Computed density and volume per atom for crystals that contain silicon

This table collects calculated density and volume per atom for 12 crystals that contain silicon, obtained with PET-OMAD-S in UPET 0.3.1. The mean atomic mass is not a result of the calculations but follows from the formula.

\begin{tabular}{lrrrr}
\hline
crystal & structure & mean atomic mass (u) & density (g/cm³) & volume per atom (Å³) \\
\hline
VSi5C6 & P-4m2 & 21.95 & 3.46 & 10.533 \\
Zr3HfSi8 & Cm & 56.40 & 5.78 & 16.203 \\
MoSiAs & P4/nmm & 66.32 & 7.30 & 15.075 \\
HfSi2N4 & P2\_1/m & 41.53 & 5.63 & 12.246 \\
Si2Ge3Sn & P3m1 & 65.46 & 4.63 & 23.503 \\
TaSi4C5 & R3m & 35.33 & 5.29 & 11.095 \\
WSi2 & P6\_422 & 80.00 & 9.97 & 13.325 \\
Si7Ge & R3 & 33.65 & 3.06 & 18.261 \\
TiWSi4 & F222 & 57.34 & 7.05 & 13.514 \\
LaAlSi & P-6m2 & 64.66 & 4.82 & 22.256 \\
Ti3VSi3Ge & Pm & 43.93 & 5.14 & 14.187 \\
ZnSiP2 & P3m1 & 38.85 & 3.42 & 18.887 \\
\hline
\end{tabular}

Most crystals with a higher density also show a higher mean atomic mass. An exception appears when HfSi2N4 is compared with Si2Ge3Sn. With a density of 5.63 g/cm³ against 4.63 g/cm³, HfSi2N4 has the higher density, while its mean atomic mass (41.53 u) is lower than that of Si2Ge3Sn (65.46 u).

Si2Ge3Sn is less dense than HfSi2N4 although its atoms are heavier. Density equals mean atomic mass over volume per atom. The volume per atom of Si2Ge3Sn is 23.503 Å³, compared with 12.246 Å³ for HfSi2N4. This larger volume explains the lower density. Among these crystals, the density is highest for WSi2 (9.97 g/cm³) and lowest for Si7Ge (3.06 g/cm³).